Band gaps in a set of crystals of three elements

Using ABINIT with G0W0@PBE, we calculated the band gaps for 15 crystals of three elements. The table shows what came out. The calculations start from structures that had already been relaxed with r2SCAN+D3(BJ). Unlike the other columns, the mean atomic mass is not calculated here but taken from the formula.

| crystal | structure | mean atomic mass (u) | band gap (eV) |
|---|---|---|---|
| MoTeS | P6_3mc | 85.2 | 0.808 |
| ZrSnSe4 | P-3m1 | 87.6 | 0.921 |
| WTeS | P6_3mc | 114.5 | 0.958 |
| HfSnSe4 | P-3m1 | 102.2 | 1.144 |
| HfTiS4 | P3m1 | 59.1 | 1.262 |
| ZrPtS4 | P2/m | 69.1 | 1.371 |
| HfPtS4 | P2/m | 83.6 | 1.492 |
| HfPtS4 | P3m1 | 83.6 | 1.720 |
| ZrSnS4 | P-3m1 | 56.4 | 1.752 |
| BiTeCl | P6_3mc | 124.0 | 1.829 |
| CdH2O2 | P-3m1 | 29.3 | 3.492 |
| AlPS4 | I222 | 31.0 | 4.257 |
| ZnH2O2 | P-3m1 | 19.9 | 4.700 |
| MgZnCl4 | P-4m2 | 38.6 | 6.729 |
| MgH2O2 | P-3m1 | 11.7 | 7.600 |

Crystals with a larger band gap mostly have a lower mean atomic mass. Not every pair fits. BiTeCl has a band gap of 1.829 eV and HfTiS4 one of 1.262 eV, so the band gap of BiTeCl is larger, but the mean atomic mass of BiTeCl is higher: 124.0 u, compared with 59.1 u for HfTiS4. The 3 crystals that contain hydrogen have a mean band gap of 5.264 eV, the others one of 2.020 eV. MgH2O2 has the largest band gap here, 7.600 eV, while MoTeS has the smallest band gap, 0.808 eV.